Below are mean nearest-neighbour distance, surface energy and work function of 11 films with (010) faces, all computed with PBEsol using GPAW 26.7.0.

```
crystal        crystal structure    film  mean nearest-neighbour distance (Å)  surface energy (J/m²)  work function (eV)
Ca2Cu(010)                  Pnma   8.3 Å                                 2.75                    0.7               2.994
CuAuSn2(010)                Imm2   5.2 Å                                 2.65                    1.1               4.446
NbW2Mo2(010)                Fmmm   4.5 Å                                 2.59                    3.1               4.542
NbMn(010)                   Cmmm  13.4 Å                                 2.54                    2.3               4.496
TiSi2(010)                  Fddd   6.1 Å                                 2.51                    2.1               4.741
VNiTe4(010)               P2_1/m   5.4 Å                                 2.47                    0.6               4.619
Pt3Se4S2(010)               C2/m  22.2 Å                                 2.42                    1.2               5.142
TaNbP4(010)                   Cm   9.7 Å                                 2.40                    2.1               4.519
PdSi(010)                   Pnma   5.2 Å                                 2.39                    1.6               4.653
NiIrGe2(010)              P2_1/m   7.2 Å                                 2.36                    1.8               4.762
Si3GeC2(010)                  Cc  15.2 Å                                 1.96                    1.5               4.870
```

Where the work function is larger, the mean nearest-neighbour distance is usually smaller. One case against the tendency is TiSi2(010) versus TaNbP4(010): work function 4.741 eV against 4.519 eV, but mean nearest-neighbour distance 2.51 Å against 2.40 Å, so the mean nearest-neighbour distance of TiSi2(010) is larger. The largest mean nearest-neighbour distance belongs to Ca2Cu(010) (2.75 Å), the smallest to Si3GeC2(010) (1.96 Å).